**Reading a table of minimum direct gap and ionisation energy for films that contain lithium**

Here we look at 8 films that contain lithium. For each one, the minimum direct gap and ionisation energy were computed with PBE+D3(BJ), using GPAW, and the results are collected in the table. The geometry of each crystal comes from an earlier relaxation with PBE, a separate method.

| crystal | crystal structure | film | minimum direct gap (eV) | ionisation energy (eV) |
|---|---|---|---|---|
| Li2AgSb(100) | Cmcm | 8.1 Å | 0.52 | 3.390 |
| Li4IN(11-20) | R-3m | 7.7 Å | 1.81 | 3.653 |
| LiZnP(110) | half-Heusler | 10.2 Å | 1.32 | 4.146 |
| Li4CdP2(11-20) | R-3m | 8.7 Å | 1.04 | 4.223 |
| LiZnSb(10-10) | P6_3mc | 15.5 Å | 0.64 | 4.241 |
| LiCuH2(110) | I-42d | 6.0 Å | 2.31 | 4.253 |
| LiBeP(100) | P4/nmm | 7.2 Å | 1.93 | 4.326 |
| Li2AgBr3(010) | C2/m | 18.0 Å | 2.44 | 5.741 |

Of all the crystals listed, Li2AgBr3(010) has the highest ionisation energy and Li2AgSb(100) the lowest ionisation energy, with 5.741 eV and 3.390 eV. As a rough rule, crystals with a higher ionisation energy also tend to have a larger minimum direct gap. The trend breaks for LiZnSb(10-10) and Li4IN(11-20): LiZnSb(10-10) has a higher ionisation energy (4.241 eV, against 3.653 eV for Li4IN(11-20)), but the minimum direct gap of LiZnSb(10-10) is smaller, at 0.64 eV against 1.81 eV. Even with nearly equal ionisation energy, at 4.241 eV for LiZnSb(10-10) and 4.253 eV for LiCuH2(110), the two crystals differ clearly in minimum direct gap, which is 0.64 eV and 2.31 eV.